Here are 10 crystals of space group P6_3/mmc that contain magnesium with their density and volume per atom. The values come from PET-MAD-S 1.6 calculations run in UPET. Mean atomic mass comes from the formula alone, not from the calculations.

```json
[
  {"crystal": "BaMg2", "mean atomic mass (u)": 61.98, "density (g/cm³)": 3.0, "volume per atom (Å³)": 34.561},
  {"crystal": "SrMg2", "mean atomic mass (u)": 45.41, "density (g/cm³)": 2.3, "volume per atom (Å³)": 32.190},
  {"crystal": "MgTe", "mean atomic mass (u)": 75.95, "density (g/cm³)": 4.0, "volume per atom (Å³)": 31.773},
  {"crystal": "CsMgCl3", "mean atomic mass (u)": 52.71, "density (g/cm³)": 3.1, "volume per atom (Å³)": 28.575},
  {"crystal": "Mg2AsTe2", "mean atomic mass (u)": 75.75, "density (g/cm³)": 4.9, "volume per atom (Å³)": 25.525},
  {"crystal": "La2Mg17", "mean atomic mass (u)": 36.37, "density (g/cm³)": 2.5, "volume per atom (Å³)": 24.448},
  {"crystal": "Mg3Sn", "mean atomic mass (u)": 47.91, "density (g/cm³)": 3.6, "volume per atom (Å³)": 22.273},
  {"crystal": "Mg3Cd", "mean atomic mass (u)": 46.33, "density (g/cm³)": 3.6, "volume per atom (Å³)": 21.434},
  {"crystal": "Mg2In2O5", "mean atomic mass (u)": 39.80, "density (g/cm³)": 5.1, "volume per atom (Å³)": 12.935},
  {"crystal": "MgReN2", "mean atomic mass (u)": 59.63, "density (g/cm³)": 10.5, "volume per atom (Å³)": 9.472}
]
```

On the whole, density goes down as volume per atom goes up: where the volume per atom is larger, the density tends to be lower. Compare MgTe and La2Mg17: MgTe has a volume per atom of 31.773 Å³ and La2Mg17 one of 24.448 Å³, so MgTe has the larger volume per atom. Its density is higher, though: 4.0 g/cm³ for MgTe, 2.5 g/cm³ for La2Mg17.

Why is MgTe denser than La2Mg17 when its atoms take up more room? Its atoms are heavier on average, 75.95 u compared with 36.37 u. Since density is the mean atomic mass divided by the volume per atom, that is enough to explain it. BaMg2 has the largest volume per atom in the table at 34.561 Å³, and MgReN2 the smallest at 9.472 Å³.